# Calculated electron affinity, ionisation energy and minimum direct gap of films that contain nitrogen

Calculations with HSE06@PBE in GPAW gave the electron affinity, ionisation energy and minimum direct gap of 16 films that contain nitrogen. These values are collected in the table. The structures used here come from an earlier relaxation with PBE.

| crystal | crystal structure | film | electron affinity (eV) | ionisation energy (eV) | minimum direct gap (eV) |
|---|---|---|---|---|---|
| GaIn2N3(100) | Cmc2_1 | 15.6 Å | 4.687 | 5.89 | 1.22 |
| Al2B5N7(110) | – | 9 Å, Al at the surface | 2.393 | 3.78 | 1.39 |
| YN(001) | rock salt | 9.8 Å | 2.511 | 3.91 | 1.40 |
| Ca2NCl(11-20) | P-3m1 | 3.6 Å | 1.688 | 3.45 | 1.76 |
| InAlN2(100) | Pna2_1 | 8.6 Å | 4.103 | 6.12 | 2.13 |
| AlBPN(11-20) | P3m1 | 7.9 Å | 3.183 | 5.64 | 2.45 |
| AlB2N3(010) | Cm | 4.0 Å | 3.760 | 6.11 | 2.58 |
| GaN(110) | – | 8 Å, Ga at the surface | 4.045 | 6.60 | 2.65 |
| GaInN2(110) | I-42d | 3.4 Å | 4.005 | 6.35 | 2.66 |
| Al2GaAsN2(100) | P2_1 | 10.3 Å | 3.612 | 5.90 | 2.72 |
| Ge2N2O(110) | Imm2 | 5.9 Å | 4.752 | 7.32 | 2.97 |
| MgSiN2(11-20) | P3m1 | 6.2 Å | 2.788 | 5.91 | 3.13 |
| NbNO(110) | I4_1md | 5.6 Å | 3.839 | 7.17 | 3.33 |
| AlN(10-10) | wurtzite | 5.4 Å | 2.823 | 6.56 | 3.84 |
| Si2N2O(010) | Cmc2_1 | 8.3 Å | 3.078 | 7.49 | 4.49 |
| BN(10-10) | wurtzite | 19.9 Å | 1.989 | 7.26 | 6.23 |

The minimum direct gap tends to follow the ionisation energy. It is mostly larger where the ionisation energy is higher. Check GaN(110) and MgSiN2(11-20) for yourself. GaN(110) has the higher ionisation energy (6.60 eV, against 5.91 eV for MgSiN2(11-20)), yet its minimum direct gap (2.65 eV) is smaller than that of MgSiN2(11-20) (3.13 eV).